The table lists the formation energy, band gap and mean nearest-neighbour distance of 6 crystals that contain antimony, calculated with rMS-RPBEl in VASP 6.6.1.

```json
[
  {"crystal": "YSb (CsCl type)", "formation energy (eV/atom)": -0.87, "band gap (eV)": 0.000, "mean nearest-neighbour distance (Å)": 3.291},
  {"crystal": "Sn3Sb (I-42d)", "formation energy (eV/atom)": 0.01, "band gap (eV)": 0.000, "mean nearest-neighbour distance (Å)": 3.054},
  {"crystal": "Ga3InBSb5 (R3m)", "formation energy (eV/atom)": 0.09, "band gap (eV)": 0.000, "mean nearest-neighbour distance (Å)": 2.579},
  {"crystal": "BaSbO3 (R-3)", "formation energy (eV/atom)": -1.90, "band gap (eV)": 0.600, "mean nearest-neighbour distance (Å)": 2.220},
  {"crystal": "Ba2BiSbO6 (R-3)", "formation energy (eV/atom)": -1.90, "band gap (eV)": 1.816, "mean nearest-neighbour distance (Å)": 2.206},
  {"crystal": "MgSb2O6 (C2/m)", "formation energy (eV/atom)": -1.45, "band gap (eV)": 1.585, "mean nearest-neighbour distance (Å)": 1.965}
]
```

Crystals with a higher formation energy mostly have a smaller band gap. MgSb2O6 breaks this tendency: its formation energy is higher than that of BaSbO3 (-1.45 eV/atom against -1.90 eV/atom), yet its band gap is larger (1.585 eV against 0.600 eV). The mean formation energy is -1.75 eV/atom among the 3 crystals that contain oxygen and -0.26 eV/atom among the rest.